### Density, density of states near the Fermi level and formation energy for crystals of three elements, as calculated

Calculations with r2SCAN in VASP give the density, density of states near the Fermi level and formation energy for the 14 crystals of three elements in the table below.

```
crystal,density (g/cm³),DOS within 0.2 eV of the Fermi level (states/eV per atom),formation energy (eV/atom)
Ti2Pb2O5 (P4/mmm),7.8,0.29,-2.28
VHO2 (Cmcm),4.1,0.43,-2.02
NbPb2O4 (I4/mmm),9.0,0.39,-1.88
LiSc2Pt (Heusler),6.8,0.72,-0.81
ZrTiC (R3m),5.5,0.57,-0.74
La2CdRh2 (P4/mbm),8.5,0.63,-0.68
ZnCuS2 (P3m1),4.3,0.47,-0.59
NbMoAs4 (Cm),7.7,0.46,-0.43
TiTaAl4 (Amm2),5.9,0.38,-0.39
TaWSi4 (Cmmm),9.5,0.22,-0.33
Zr4CuAg (C2/m),7.3,0.61,-0.11
Li6GaCu (P-6m2),2.3,0.35,-0.08
SiGe2Sn (R3m),4.9,0.02,0.09
SiSn2Pb5 (R3m),7.3,0.20,0.22
```

If we sort the crystals by density, their formation energy follows no clear pattern. The density is highest for TaWSi4, at 9.5 g/cm³, and lowest for Li6GaCu, at 2.3 g/cm³. Splitting the table in two, we find a mean density of 4.6 g/cm³ for the 3 crystals that contain copper and of 7.0 g/cm³ for the rest. A similar density does not guarantee a similar formation energy. Ti2Pb2O5 has 7.8 g/cm³ and NbMoAs4 has 7.7 g/cm³, but their formation energies are -2.28 eV/atom and -0.43 eV/atom.